Crystals of space group Amm2 that contain sulfur: calculated volume per atom and band gap

The table lists the volume per atom and band gap of 6 crystals of space group Amm2 that contain sulfur. We calculate all values with optB88-vdW in SIESTA.

```
crystal      volume per atom (Å³)  band gap (eV)
TaNbS5                       24.9           0.00
ZrTiPb2S6                    24.8           0.65
HfTiPb2S6                    24.4           0.67
Mg2Zn2SeS3                   22.9           2.16
Zr3TiS8                      20.3           0.46
BaSrZn2S2O2                  19.0           2.30
```

A larger volume per atom mostly goes with a smaller band gap in this set. One exception is HfTiPb2S6: its volume per atom is larger than that of Zr3TiS8 (24.4 Å³ against 20.3 Å³), yet its band gap is larger (0.67 eV against 0.46 eV).